The table contains 9 point defects in crystals that contain nickel together with their distance to the site's neighbours and change in volume per atom, which were calculated with MEAM in LAMMPS 22 Jul 2025.

| crystal | crystal structure | defect | mean distance to neighbours (Å) | change in volume (%) |
|---|---|---|---|---|
| MnNi | CsCl type | Co-doped, cell of 32 atoms | 2.4673 | -0.242 |
| FeNi3 | Cu3Au type | Mn-doped, cell of 32 atoms | 2.5054 | 0.151 |
| MnNi3 | Cu3Au type | Cr-doped, cell of 32 atoms | 2.5138 | -0.186 |
| MnFe2Ni9 | P4/mmm | 11.1% Co | 2.5154 | 0.017 |
| FeNi6 | R-3m | 4.17% Mn | 2.5208 | 0.439 |
| MnCo4Ni3 | P-4m2 | 25% Fe | 2.5215 | 1.142 |
| Ni | fcc | 12.5% W | 2.5293 | 4.806 |
| AlNi | CsCl type | Ti-doped, cell of 32 atoms | 2.6816 | 3.360 |
| V3Ni | Pm-3n | Ti-doped, cell of 32 atoms | 2.7674 | 0.864 |

I found that a larger distance to the site's neighbours usually went together with a larger change in volume per atom. This did not hold for Ti-doped V3Ni and Ni with 12.5% W. The distance to the site's neighbours of Ti-doped V3Ni was larger, 2.7674 Å against 2.5293 Å, yet its change in volume per atom was smaller, 0.864 % against 4.806 %. Ti-doped V3Ni came out with the largest distance to the site's neighbours, 2.7674 Å, and Co-doped MnNi with the smallest distance to the site's neighbours, 2.4673 Å.